### Table of density of states near the Fermi level, electron–phonon coupling constant, basal-plane phonon-limited resistivity at 300 K and electron mean free path at 300 K for crystals of three elements

This table gives 10 crystals of three elements with their density of states near the Fermi level, electron–phonon coupling constant, basal-plane phonon-limited resistivity at 300 K and electron mean free path at 300 K, calculated in the unnamed code with r2SCAN.

```
crystal            DOS within 0.2 eV of the Fermi level (states/eV per atom)  electron–phonon coupling λ  basal-plane phonon-limited resistivity at 300 K (μΩ cm)  electron mean free path at 300 K (nm)
AlCuRh2 (P4/mmm)                                                        0.95                         0.3                                                       15                                    7.3
Ti3MoN4 (P-6m2)                                                         0.60                         0.5                                                       50                                    3.6
BaAlGa (P-6m2)                                                          0.58                         0.5                                                       57                                    4.4
SrPd2Ge2 (I4/mmm)                                                       0.52                         0.8                                                       35                                    4.1
InNiAu2 (I-4m2)                                                         0.45                         0.4                                                       15                                    9.1
ZrNbN2 (P-6m2)                                                          0.38                         0.6                                                       47                                    4.5
Al3Ni2Pt (P4/mmm)                                                       0.37                         0.5                                                       10                                   12.8
NbAl2W5 (P-4m2)                                                         0.29                         0.3                                                       26                                    8.2
TaCuIr2 (P4/mmm)                                                        0.17                         0.1                                                       10                                   27.5
W2MoC3 (P-6m2)                                                          0.16                         0.2                                                       11                                   23.3
```

The highest density of states near the Fermi level belongs to AlCuRh2 (0.95 states/eV per atom), the lowest density of states near the Fermi level to W2MoC3 (0.16 states/eV per atom). Crystals with a higher density of states near the Fermi level mostly have a shorter electron mean free path at 300 K, with some exceptions. One exception: the density of states near the Fermi level of AlCuRh2 is higher than that of SrPd2Ge2, 0.95 states/eV per atom against 0.52 states/eV per atom, yet its electron mean free path at 300 K, 7.3 nm, is longer than 4.1 nm.